**The minimum direct gaps of crystals of space group C2 that contain oxygen**

The following table summarises calculated minimum direct gaps for 12 crystals of space group C2 that contain oxygen, obtained with HSE06@PBE in GPAW. Before these calculations, the structures were relaxed with a different method, PBEsol. The mean atomic mass listed in the table is obtained from the formula, not from the calculations.

```
crystal    mean atomic mass (u)  minimum direct gap (eV)
Si3SO8                    20.36                      6.3
Si3SeO8                   24.27                      5.5
KInP2O7                   29.81                      5.9
CdSi2GeO7                 32.11                      5.1
SiGeS2O2                  32.81                      3.6
CdSi2SnO7                 36.30                      4.8
HfSi2O6                   36.74                      7.1
CdSi2PbO7                 44.34                      3.3
Al2In2S5O                 45.99                      1.7
SnO2                      50.24                      4.1
AgAsO2                    53.70                      3.9
Pb2CO6                    58.04                      1.5
```

Among all entries, the largest minimum direct gap is found for HfSi2O6 and the smallest minimum direct gap for Pb2CO6, with values of 7.1 eV and 1.5 eV respectively. In these crystals, a higher mean atomic mass generally goes along with a smaller minimum direct gap.

The trend does not hold for every pair. For HfSi2O6 the mean atomic mass is 36.74 u, higher than the 24.27 u of Si3SeO8, but the minimum direct gap of HfSi2O6 is 7.1 eV, which is larger than the 5.5 eV found for Si3SeO8. For the 7 crystals that contain silicon, the minimum direct gap averages 5.1 eV. The remaining entries average 3.4 eV. The minimum direct gap decreases monotonically along CdSi2GeO7 5.1 eV, CdSi2SnO7 4.8 eV, CdSi2PbO7 3.3 eV, in which one element is replaced by the next heavier member of its group. For CdSi2SnO7 and HfSi2O6, the mean atomic mass takes almost the same value (36.30 u and 36.74 u), whereas the minimum direct gap clearly does not (4.8 eV and 7.1 eV).